Using UPET at the PET-OMat-S+D3(BJ) level, we obtain the longitudinal speed of sound, mean nearest-neighbour distance and formation energy for 10 crystals that contain mercury. The table below summarizes them.

```
crystal         structure  longitudinal speed of sound (km/s)  mean nearest-neighbour distance (Å)  formation energy (eV/atom)
MnHgTe2                Cm                                 2.9                               2.7203                       −0.07
Hg5TeSe4            I-4m2                                 2.8                               2.6977                       −0.14
CdHg5S6              P31m                                 3.3                               2.5545                       −0.27
Zn2Hg2TeSe2S         P3m1                                 3.3                               2.5007                       −0.34
Mg3Zn2CdHg2Te8         C2                                 3.3                               2.7048                       −0.46
Cd4HgSe5             Imm2                                 3.3                               2.6537                       −0.47
Mg2Cd2HgTe5            C2                                 3.1                               2.7889                       −0.48
MgZn2HgSe2S2           P1                                 4.1                               2.4057                       −0.74
Mg3Zn3Hg2Se4S4         P1                                 4.1                               2.4132                       −0.82
Mg5ZnHg2Se4S4          P1                                 4.2                               2.4547                       −0.97
```

As a rule, though not without exception, the crystals with the higher formation energy show the lower longitudinal speed of sound. Compare CdHg5S6 with Mg2Cd2HgTe5. The formation energy of CdHg5S6 is higher (−0.27 eV/atom against −0.48 eV/atom), while its longitudinal speed of sound is higher (3.3 km/s against 3.1 km/s).